Ionisation energy and band gap computed for a set of films that contain sulfur

The table lists the ionisation energy and band gap of 8 films that contain sulfur, calculated with LAK in VASP. The crystal structures had been relaxed with PBEsol before these calculations.

| crystal | crystal structure | film | ionisation energy (eV) | band gap (eV) |
|---|---|---|---|---|
| Gd2SO2(0001) | – | 12 Å, S at the surface | 7.827 | 2.623 |
| CdHgS2(11-20) | R3m | 8.3 Å | 6.103 | 1.645 |
| Cd5Te2SeS2(11-20) | R3m | 6.5 Å | 5.766 | 1.988 |
| Zn5TeSeS3(100) | Imm2 | 7.9 Å | 5.311 | 2.102 |
| Ge5Te2Se2S(11-20) | R3m | 8.0 Å | 4.646 | 0.744 |
| GeS(11-20) | R3m | 22.6 Å | 4.526 | 0.713 |
| PbSnS2(10-10) | R-3m | 5.9 Å | 4.466 | 0.636 |
| Ge2SnS3(11-20) | P3m1 | 5.8 Å | 4.416 | 0.622 |

Gd2SO2(0001) had the highest ionisation energy in the table (7.827 eV), and Ge2SnS3(11-20) had the lowest ionisation energy (4.416 eV). A higher ionisation energy generally went together with a larger band gap. Against this tendency, the band gap of CdHgS2(11-20) (1.645 eV) was smaller than that of Zn5TeSeS3(100) (2.102 eV), even though its ionisation energy was higher (6.103 eV against 5.311 eV).